We calculated the Young's modulus, elastic constant C11 and elastic constant C12 of 11 crystals of two elements with r2SCAN+SOC as implemented in VASP, and the values are collected in the table.

\begin{tabular}{lrrr}
\hline
crystal & Young's modulus (GPa) & C11 (GPa) & C12 (GPa) \\
\hline
AlN (rock salt) & 565.4 & 476.6 & 179.6 \\
ScN (rock salt) & 401.7 & 423.1 & 110.8 \\
TaP (I4\_1md) & 313.8 & 372.7 & 166.6 \\
InN (rock salt) & 279.3 & 300.5 & 135.0 \\
Mg2Si (antifluorite) & 119.9 & 129.3 & 23.8 \\
ScF3 (ReO3 type) & 114.0 & 260.0 & 18.7 \\
Si3As4 (P-43m) & 113.4 & 111.6 & 44.1 \\
YF3 (ReO3 type) & 79.9 & 209.4 & 12.4 \\
InAs (wurtzite) & 72.5 & 97.4 & 41.5 \\
ScIn3 (Cu3Au type) & 66.5 & 102.1 & 45.3 \\
YPb3 (Cu3Au type) & 34.1 & 62.3 & 50.5 \\
\hline
\end{tabular}

- On the whole, the elastic constant C11 and the Young's modulus rose together: crystals whose elastic constant C11 was higher mostly also had a higher Young's modulus.
- An exception was ScF3, whose elastic constant C11 of 260.0 GPa exceeded the 129.3 GPa of Mg2Si, while its Young's modulus of 114.0 GPa was lower than the 119.9 GPa of Mg2Si.
- For the 3 crystals that contain nitrogen, the elastic constant C11 averaged 400.1 GPa. The other crystals averaged 168.1 GPa.
- Of the crystals in the table, AlN had the highest elastic constant C11 (476.6 GPa) and YPb3 the lowest elastic constant C11 (62.3 GPa).